Calculated maximum shift of a host atom and outward shift of the neighbours for yttrium vacancies

Calculations with PET-MAD-S 1.6 in UPET 0.3.1 provide the maximum shift of a host atom and outward shift of the neighbours of 9 yttrium vacancies, which are given in the table below.

| crystal | crystal structure | defect | max. shift of a host atom (Å) | mean outward shift of neighbours (Å) |
|---|---|---|---|---|
| YAg | CsCl type | Y vacancy, cell of 31 atoms | 0.194 | 0.17 |
| Y3ScCu4 | Im-3m | Y vacancy, cell of 31 atoms | 0.259 | 0.15 |
| Y2Sc2InN5 | Cm | Y vacancy (site 2 of 2), cell of 29 atoms | 0.228 | 0.14 |
| YRh | CsCl type | Y vacancy, cell of 31 atoms | 0.155 | 0.06 |
| Y3Sc2InP6 | P3m1 | Y vacancy (site 3 of 3), cell of 47 atoms | 0.113 | 0.03 |
| YGa2 | P6/mmm | Y vacancy, cell of 23 atoms | 0.025 | -0.01 |
| LaY3Al8 | P-4m2 | Y vacancy (next to 12 Al and 4 Y), cell of 23 atoms | 0.171 | -0.03 |
| Y3Au4 | R-3 | Y vacancy, cell of 27 atoms | 1.202 | -0.10 |
| LaYSi | I4/mmm | Y vacancy, cell of 29 atoms | 0.535 | -0.12 |

The largest outward shift of the neighbours is found for the Y vacancy in YAg and the smallest for the Y vacancy in LaYSi. Sorting the crystals by maximum shift of a host atom gives no recognizable order in the outward shift of the neighbours. The 3 crystals that contain scandium have a mean outward shift of the neighbours of 0.11 Å, while the others have one of 0.00 Å.